We report the calculated effective hole mass and minimum direct gap of 8 crystals that contain hafnium. All values come from PBEsol runs in VASP.

| crystal | hole mass (mₑ) | minimum direct gap (eV) |
|---|---|---|
| ZrHf2SiO8 (Amm2) | 2.60 | 3.540 |
| Zr2HfTiO8 (Immm) | 1.99 | 2.623 |
| CaHf2PbO6 (R3m) | 1.57 | 3.896 |
| ZrHfSi2O8 (P2) | 1.41 | 3.401 |
| HfHg2Se4 (I-4) | 0.91 | 1.398 |
| Cs2HfS3 (P2_1/m) | 0.85 | 1.453 |
| KLaHf2S6 (P4/mmm) | 0.69 | 0.693 |
| HfTiPb2O6 (P2_1/c) | 0.58 | 1.340 |

Crystals with a larger minimum direct gap tend to have a larger effective hole mass as well. Compared with ZrHf2SiO8, CaHf2PbO6 has a larger minimum direct gap, 3.896 eV against 3.540 eV, and nevertheless a smaller effective hole mass, 1.57 mₑ against 2.60 mₑ.

Among these crystals, the effective hole mass of ZrHf2SiO8 is largest, at 2.60 mₑ. That of HfTiPb2O6 is smallest, at 0.58 mₑ. The mean effective hole mass is 2.00 mₑ among the 3 crystals that contain zirconium and 0.92 mₑ among the others.